Crystals that contain selenium, calculated minimum direct gap, density and volume per atom

Given below: minimum direct gap, density and volume per atom of 12 crystals that contain selenium. All values were calculated with r2SCAN, using the unnamed code.

```
crystal,minimum direct gap (eV),density (g/cm³),volume per atom (Å³)
Sr5TeSe4 (I4/m),2.8,4.54,32.2
Zn2Hg3Pb3Se8 (Cmm2),1.0,6.63,31.1
Pb3Se2S (C2/m),0.7,7.88,28.5
Cd6Se5S (P3m1),1.1,5.39,28.3
MgCdSe2 (P-4m2),2.0,4.44,27.5
CdSn5Se6 (C2/m),0.3,6.11,26.7
LiInSe2 (I-42d),2.1,4.41,26.3
LiIn5Se8 (F-43m),0.3,5.51,26.1
ZnCdSe2 (R3m),1.2,5.43,25.7
Ta2Se5 (C2/c),0.3,7.24,24.8
AlGaSe3 (R-3),0.7,5.26,21.1
LiAsSe2 (R-3m),1.4,4.84,20.6
```

- The density is highest for Pb3Se2S (7.88 g/cm³) and lowest for LiInSe2 (4.41 g/cm³).
- Crystals with a higher density mostly have a smaller minimum direct gap.
- Pb3Se2S and CdSn5Se6 go against this. Pb3Se2S has the higher density (7.88 g/cm³ against 6.11 g/cm³), yet its minimum direct gap is larger: 0.7 eV against 0.3 eV.